# The electron affinity and minimum direct gap of films with (100) faces

Listed below are 8 films with (100) faces together with their electron affinity and minimum direct gap, as calculated with PBE+D3 using VASP 6.6.1. The geometries had been optimized with PBEsol prior to the calculations reported here.

| crystal | crystal structure | film | electron affinity (eV) | minimum direct gap (eV) |
|---|---|---|---|---|
| Al3As2P(100) | I-4m2 | 7.9 Å | 4.305 | 1.62 |
| Al4GaAs5(100) | I-4 | 18.0 Å | 4.294 | 0.71 |
| MgGeN2(100) | Pna2_1 | 13.8 Å | 3.376 | 1.50 |
| K2Na3Cl5(100) | I4/mmm | 4.2 Å | 1.712 | 4.57 |
| SiGeO4(100) | C2/m | 13.1 Å | 5.946 | 0.55 |
| Li2CdSiO4(100) | C2/m | 19.2 Å | 0.930 | 2.01 |
| GeO2(100) | rutile | 8.9 Å | 6.159 | 2.24 |
| Ba2CdAs2(100) | Cmc2_1 | 9.1 Å | 2.864 | 0.55 |

A mean minimum direct gap of 0.96 eV is found for the 3 crystals that contain arsenic, compared with 2.17 eV for the rest. No clear trend connects the electron affinity with the minimum direct gap among these crystals.